## Results for crystals that contain selenium: formation energy, density and volume per atom

For 15 crystals that contain selenium, the formation energy, density and volume per atom were calculated with rev-vdW-DF2 using VASP, and the results are given below. The mean atomic mass required no calculation. It was determined from the formula of each crystal.

| crystal | mean atomic mass (u) | formation energy (eV/atom) | density (g/cm³) | volume per atom (Å³) |
|---|---|---|---|---|
| Ni2SeS (P4mm) | 57.1 | -0.3012 | 5.59 | 16.97 |
| ReMoTeSeS2 (P3m1) | 92.1 | -0.4695 | 7.73 | 19.80 |
| TiMnSe3 (R3m) | 67.9 | -0.7305 | 5.48 | 20.60 |
| Ti2WMoSe8 (P-6m2) | 83.9 | -0.8068 | 6.58 | 21.19 |
| GeSeS (P6_3mc) | 61.2 | -0.2081 | 4.76 | 21.38 |
| Ta3WTe2Se6 (P3m1) | 121.3 | -0.5865 | 8.78 | 22.95 |
| TaWTe2Se2 (P-6m2) | 129.7 | -0.4329 | 9.10 | 23.65 |
| Ge4TeSe2S (Cm) | 76.0 | -0.2187 | 5.23 | 24.12 |
| Ti2Te3Se3 (Pm) | 89.4 | -0.6845 | 6.15 | 24.14 |
| PtSn4Se8S2 (P3m1) | 91.1 | -0.3597 | 6.21 | 24.35 |
| GaInSe2 (I4cm) | 85.6 | -0.5102 | 5.48 | 25.93 |
| CdPbSeS (P6_3mc) | 107.7 | -0.5123 | 6.25 | 28.61 |
| Pb4TeSe2S (Pm) | 143.3 | -0.5154 | 7.83 | 30.37 |
| Pb4TeSe3 (P4mm) | 149.2 | -0.5073 | 8.05 | 30.78 |
| CaSe4S (Pmn2_1) | 64.7 | -0.4329 | 3.23 | 33.22 |

- Of all entries, the density of TaWTe2Se2 was highest (9.10 g/cm³), and that of CaSe4S was lowest (3.23 g/cm³).
- Crystals with a higher mean atomic mass mostly had a higher density as well.
- Ge4TeSe2S was an exception when compared with Ni2SeS. Its mean atomic mass was higher, 76.0 u against 57.1 u, and yet its density was lower, 5.23 g/cm³ against 5.59 g/cm³.
- Its volume per atom of 24.12 Å³, against 16.97 Å³ for Ni2SeS, made Ge4TeSe2S the less dense crystal even though its atoms were heavier.
- The 3 crystals that contain tungsten had a mean density of 8.15 g/cm³, the others one of 6.00 g/cm³.

Whether each of these crystals can actually be made was not shown by the calculations. Some of them exist only on paper.